Calculated elastic constant C33, shear modulus and Poisson's ratio for crystals that contain silicon

The following table gives the elastic constant C33, shear modulus and Poisson's ratio of 12 crystals that contain silicon. The values are results of SevenNet-0 calculations carried out in SevenNet.

| crystal | structure | C33 (GPa) | shear modulus (GPa) | Poisson's ratio |
|---|---|---|---|---|
| Ca2LaSiP | P4mm | 48.7 | 7.9 | 0.40 |
| Co3RuSi8 | R-3m | 221.7 | 13.0 | 0.46 |
| Co2PtSi6 | P-3m1 | 197.8 | 19.8 | 0.44 |
| ZrVIrSi2 | I-4m2 | 240.9 | 29.1 | 0.42 |
| Si7C | P-4m2 | 159.6 | 41.5 | 0.32 |
| SiO2 | P3_221 | 96.8 | 43.3 | 0.06 |
| Si7Ge | P-4m2 | 136.2 | 44.7 | 0.28 |
| TiMoSi | P-62m | 180.6 | 47.6 | 0.37 |
| TaSiC2 | P6_3mc | 320.9 | 71.0 | 0.34 |
| Hf2SiGeO8 | I-4 | 325.2 | 91.1 | 0.32 |
| Si3Ge3N8 | R3 | 431.7 | 114.1 | 0.28 |
| SiO2 | P4_2/mnm | 707.3 | 207.7 | 0.23 |

The shear modulus ranges from 7.9 GPa for Ca2LaSiP to 207.7 GPa for SiO2 (P4_2/mnm). Sorting the table by shear modulus shows the Poisson's ratio decreasing for the most part. The tendency fails for Hf2SiGeO8 relative to SiO2 (P3_221): the shear modulus is higher for Hf2SiGeO8 (91.1 GPa, as against 43.3 GPa), whereas the Poisson's ratio is higher (0.32, as against 0.06). For the 3 crystals that contain oxygen, the mean shear modulus comes to 114.0 GPa. The remaining crystals average 43.2 GPa.